Crystals of space group Cm that contain phosphorus: static permittivity, lattice parameter c and Young's modulus

We use VASP 6.6.1 to calculate, with PBE, the static permittivity, lattice parameter c and Young's modulus of 8 crystals of space group Cm that contain phosphorus. The table collects the results. The formula gives the mean atomic mass directly, independent of the calculations.

| crystal | mean atomic mass (u) | static relative permittivity | c (Å) | Young's modulus (GPa) |
|---|---|---|---|---|
| Al2SbP | 51.7 | 12.4 | 7.1893 | 92 |
| Al6SbAs4P | 51.2 | 11.9 | 7.0681 | 97 |
| Al4As3P | 45.5 | 11.3 | 6.9469 | 104 |
| Al5GaAs4P2 | 47.2 | 11.8 | 6.9286 | 106 |
| Al2AsP | 40.0 | 11.0 | 6.8758 | 109 |
| Al3Ga2InP6 | 43.4 | 11.8 | 6.8237 | 113 |
| Al4AsP3 | 34.5 | 10.7 | 6.8099 | 114 |
| Al8AsP7 | 31.7 | 10.6 | 6.7759 | 116 |

Al2SbP has the highest static permittivity in the table, 12.4, and Al8AsP7 has the lowest static permittivity, 10.6. On the whole, the crystals with the higher static permittivity also have the higher mean atomic mass. The tendency fails for Al3Ga2InP6 against Al4As3P: the static permittivity of Al3Ga2InP6 is higher (11.8 versus 11.3), and still its mean atomic mass is lower (43.4 u versus 45.5 u).